Young's modulus, density of states near the Fermi level, elastic constant C12 and volume per atom of crystals of four elements

The table below lists the Young's modulus, density of states near the Fermi level, elastic constant C12 and volume per atom of 13 crystals of four elements, calculated with r2SCAN in the unnamed plane-wave code.

```
crystal     structure  Young's modulus (GPa)  DOS within 0.2 eV of the Fermi level (states/eV per atom)  C12 (GPa)  volume per atom (Å³)
TiNbCN         P4/mmm                  491.3                                                       0.36        215                10.415
Zr2HfTaN4       P-6m2                  422.4                                                       0.35        156                11.524
NbMo2CN2        P-6m2                  590.6                                                       0.28        185                10.398
CaCoNiGe2       I-4m2                  142.6                                                       0.44         35                16.316
AlCuWMo         F-43m                  145.3                                                       0.49        195                14.604
HfTa3Al2C2       P3m1                  320.1                                                       0.30        111                14.738
Ta2WCN2          P3m1                  630.0                                                       0.08        229                10.692
Zr2TaC2N        P-3m1                  462.4                                                       0.26        133                12.033
TiV2MoN4         P3m1                  549.6                                                       0.52        196                 9.185
Hf2TiCN2         P3m1                  440.1                                                       0.29        131                11.238
TaAl5CuW       P4/mmm                  248.0                                                       0.36        155                14.934
NbAlMoC         P-6m2                  309.8                                                       0.40         83                13.892
Li5MoAs2N      P4/mmm                  127.6                                                       0.35         50                13.511
```

As a rule, a higher elastic constant C12 goes with a higher Young's modulus in this table, with some exceptions. Compare AlCuWMo and Hf2TiCN2: the elastic constant C12 is higher for AlCuWMo (195 GPa, against 131 GPa), but the Young's modulus is lower (145.3 GPa, against 440.1 GPa). Ta2WCN2 has the highest elastic constant C12 in the table, 229 GPa, and CaCoNiGe2 the lowest, 35 GPa.